For 9 crystals of four elements, the densities of states near the Fermi level were computed with r2SCAN in VASP, and the results appear in the table. All crystal structures had been relaxed beforehand using PBEsol. The mean atomic mass in the table was not a result of the calculations. It followed directly from the chemical formula.

| crystal | mean atomic mass (u) | DOS within 0.2 eV of the Fermi level (states/eV per atom) |
|---|---|---|
| TiTa3NbC5 (R3m) | 74.4 | 0.28 |
| CoPtSiGe (Pmc2_1) | 88.7 | 0.20 |
| Ta2VMoC4 (R-3m) | 69.6 | 0.35 |
| HfTiCuSb3 (Pmm2) | 109.2 | 0.60 |
| ZrVRuN3 (P-6) | 47.5 | 0.56 |
| ScTaInC (P-6m2) | 88.2 | 0.27 |
| TiNi2PdSi4 (Pm) | 48.0 | 0.53 |
| BaNiTeS (Pmm2) | 88.9 | 0.54 |
| Ga4SbAsP4 (R3m) | 59.9 | 0.28 |

Among these crystals, HfTiCuSb3 had the highest density of states near the Fermi level, at 0.60 states/eV per atom, and CoPtSiGe the lowest, at 0.20 states/eV per atom. Across these crystals, the density of states near the Fermi level and the mean atomic mass appeared to vary independently.

Among the 3 crystals that contain carbon, the density of states near the Fermi level averaged 0.30 states/eV per atom, against 0.45 states/eV per atom among the rest. The density of states near the Fermi level hardly separated TiNi2PdSi4 from BaNiTeS (0.53 states/eV per atom against 0.54 states/eV per atom). The mean atomic mass did, at 48.0 u against 88.9 u.